**Crystals that contain potassium: maximum zone-centre phonon frequency without LO shift and formation energy**

Consider 14 crystals that contain potassium. For each of them, maximum zone-centre phonon frequency without LO shift and formation energy were calculated with AM05, using SIESTA, and the results are collected in the table.

| crystal | max. phonon at Γ, no LO shift (cm⁻¹) | formation energy (eV/atom) |
|---|---|---|
| KCaZrTaO6 (F-43m) | 905.36 | -3.09 |
| KCaZrNbO6 (F-43m) | 889.86 | -3.01 |
| KTiBiO4 (P4/nmm) | 861.19 | -2.18 |
| K2TaSbO6 (Fm-3m) | 855.49 | -2.08 |
| KCaZrBiO6 (F-43m) | 799.93 | -2.20 |
| KMgScN2 (P-4m2) | 507.48 | -0.96 |
| KLaBrN (R3m) | 368.18 | -1.46 |
| K2SnO2 (Immm) | 333.07 | -1.13 |
| Rb3K3Ag2O2 (P-4m2) | 271.35 | -0.56 |
| KCaIBr2 (Pmma) | 215.86 | -2.04 |
| KHgAs (P6_3mc) | 161.83 | -0.38 |
| KBaI2Br (P4/mmm) | 153.52 | -1.88 |
| CsK2P (Heusler) | 124.08 | -0.27 |
| KGeI2Br (P4/mmm) | 73.80 | -1.05 |

Of all entries, CsK2P shows the highest formation energy (-0.27 eV/atom), while KCaZrTaO6 shows the lowest (-3.09 eV/atom). Next, set maximum zone-centre phonon frequency without LO shift against formation energy. On the whole, the crystals with a higher maximum zone-centre phonon frequency without LO shift are those with a lower formation energy.

Compare KMgScN2 with KCaIBr2. With 507.48 cm⁻¹ against 215.86 cm⁻¹, KMgScN2 has the higher maximum zone-centre phonon frequency without LO shift, and still its formation energy is higher: -0.96 eV/atom against -2.04 eV/atom. Rb3K3Ag2O2 and KBaI2Br do not follow the tendency either. Here Rb3K3Ag2O2 has the higher maximum zone-centre phonon frequency without LO shift, at 271.35 cm⁻¹ against 153.52 cm⁻¹ for KBaI2Br, while its formation energy is higher, with -0.56 eV/atom against -1.88 eV/atom. If only the 3 crystals that contain zirconium are taken, the mean formation energy is -2.77 eV/atom. Without them it is -1.27 eV/atom.